**A table of formation energy and transverse speed of sound for crystals that contain cadmium**

The table lists the formation energy and transverse speed of sound of 8 crystals that contain cadmium, calculated with SevenNet-l3i5 in SevenNet 0.13.0.

| crystal | formation energy (eV/atom) | transverse speed of sound (km/s) |
|---|---|---|
| Mg3CdO4 (Pm-3m) | -2.1545 | 4.0 |
| Mg4ZnCdO6 (Cm) | -2.1551 | 3.2 |
| MgZn2CdO4 (P3m1) | -1.5937 | 2.6 |
| CdSnP2 (P-4m2) | -0.0956 | 2.3 |
| CaZn4CdO6 (Cm) | -1.5589 | 2.3 |
| Zn3CdTe2SeS (Amm2) | -0.5632 | 1.9 |
| CdAuP3 (C2/m) | -0.0972 | 1.4 |
| Na2SrCdSb2 (Pmc2_1) | -0.6258 | 1.4 |

As a tendency, the transverse speed of sound decreases as the formation energy increases, so crystals with a higher formation energy mostly show a lower transverse speed of sound. CdSnP2 and Na2SrCdSb2 break the pattern. The formation energy is -0.0956 eV/atom for CdSnP2 and -0.6258 eV/atom for Na2SrCdSb2, yet the transverse speed of sound of CdSnP2, 2.3 km/s, is higher than the 1.4 km/s of Na2SrCdSb2. The 3 crystals that contain magnesium have a mean transverse speed of sound of 3.3 km/s, while the others have one of 1.9 km/s. Calculations of this kind cannot tell whether every crystal in this list can actually be made. Some are known only on paper.